Calculated outward shift of the neighbours and maximum shift of a host atom of 12 point defects in crystals that contain germanium are collected in the table. All values were obtained with PET-OMAD-S in UPET.

| crystal | crystal structure | defect | mean outward shift of neighbours (Å) | max. shift of a host atom (Å) |
|---|---|---|---|---|
| Si10GeC | Cm | Si vacancy (site 3 of 10), cell of 35 atoms | -0.481 | 1.28 |
| Ge3C | R3m | C-on-Ge antisite (next to 3 C), cell of 28 atoms | -0.471 | 0.48 |
| GePb4C3 | P-4m2 | C-on-Pb antisite (next to 2 C), cell of 32 atoms | -0.437 | 0.63 |
| SiGe | P3m1 | Si vacancy (site 2 of 4), cell of 31 atoms | -0.253 | 0.59 |
| Ge3TeSeS | Cm | Se-on-Te antisite, cell of 24 atoms | -0.075 | 0.14 |
| PdGe | Pnma | Pd vacancy, cell of 31 atoms | -0.066 | 0.21 |
| Pt2SiGe | Pmma | Pt vacancy (next to 2 Ge and 4 Si), cell of 31 atoms | -0.048 | 0.21 |
| In2GeTe4 | – | Ge-on-In antisite, sheet, cell of 28 atoms | -0.040 | 0.14 |
| Si3Ge | Pmm2 | Si-on-Ge antisite, +1% biaxial strain in the (100) plane, cell of 32 atoms | -0.036 | 0.04 |
| ZrPtGe2 | Pmn2_1 | Pt-on-Ge antisite (9-fold site), cell of 32 atoms | -0.017 | 0.27 |
| Ti4Si3Ge | P2/m | Si vacancy (site 1 of 3), cell of 31 atoms | -0.013 | 0.07 |
| Si6GeC5 | P31m | C vacancy (site 1 of 2), cell of 35 atoms | 0.047 | 0.18 |

The largest maximum shift of a host atom in the set belongs to the Si vacancy in Si10GeC, at 1.28 Å, while the Si-on-Ge antisite in Si3Ge has the smallest maximum shift of a host atom, at 0.04 Å. Where the outward shift of the neighbours is larger, the maximum shift of a host atom is usually smaller. The trend does not hold for the Pt-on-Ge antisite in ZrPtGe2 and the Se-on-Te antisite in Ge3TeSeS. Although the outward shift of the neighbours of the Pt-on-Ge antisite in ZrPtGe2 is larger (-0.017 Å compared with -0.075 Å), its maximum shift of a host atom is larger, at 0.27 Å against 0.14 Å. Separating the 4 crystals that contain carbon from the rest gives a mean maximum shift of a host atom of 0.64 Å for this group and 0.21 Å for the remainder.